For 12 crystals that contain oxygen, the density and minimum direct gap given below were calculated at the PBE level using VASP.

| crystal | structure | density (g/cm³) | minimum direct gap (eV) |
|---|---|---|---|
| InAu7O4 | C2/m | 11.2 | 0.64 |
| Pb2Bi2O5 | P2_1/c | 8.9 | 2.29 |
| NbGaPb2O6 | P4/mmm | 8.6 | 1.29 |
| MgSnBi2O6 | Cm | 7.6 | 3.13 |
| Ba3Nb2ZnO9 | P-3m1 | 6.4 | 3.09 |
| Sr2PdO3 | Immm | 5.9 | 0.48 |
| LaY3O6 | Pm | 5.7 | 4.00 |
| YScAl2O6 | P4/mmm | 4.7 | 2.07 |
| TiMnO3 | R-3 | 4.6 | 1.45 |
| Mg2ZrSnO6 | P4/mmm | 4.4 | 0.85 |
| SiSnN2O | Cc | 4.1 | 2.29 |
| Li6TaNbO16 | C2 | 3.6 | 2.33 |

Comparing density with minimum direct gap across the table reveals no clear trend. Among the crystals listed, InAu7O4 has the highest density (11.2 g/cm³) and Li6TaNbO16 the lowest (3.6 g/cm³).